The band gap, volume per atom and density of 10 crystals of four elements were calculated with PBE+D3 in SIESTA 5.4.2 and are listed below. Mean atomic mass: taken from the formula, not from the calculations.

```
crystal      structure  band gap (eV)  volume per atom (Å³)  density (g/cm³)  mean atomic mass (u)
Si2GeSnO8         Pmmm            1.6                 9.657             5.38                    31
Ba2H3NO6         P-62m            2.5                13.349             4.02                    32
MgZn2CdO4           Cm            0.8                13.280             5.18                    41
Mg4As2BrCl        P2/m            0.6                22.334             3.37                    45
AlGaIn2N4           Cm            0.8                13.469             5.89                    48
Lu2AlGaO6           R3            4.1                10.910             8.26                    54
SrGaSnH           P3m1            0.5                22.185             5.18                    69
Ba4SrCdO6         Pmmm            1.8                19.131             6.11                    70
CdBiBrO2        P2_1/m            2.6                20.997             6.85                    87
In3Sb3Te8Se         Cm            0.0                31.641             6.33                   121
```

Of all entries, In3Sb3Te8Se has the largest volume per atom and Si2GeSnO8 the smallest: 31.641 Å³ and 9.657 Å³. In most cases, the crystal with the larger volume per atom also has the higher mean atomic mass. An exception: the volume per atom of Mg4As2BrCl is larger than that of Ba4SrCdO6 (22.334 Å³ against 19.131 Å³), but its mean atomic mass is lower (45 u against 70 u).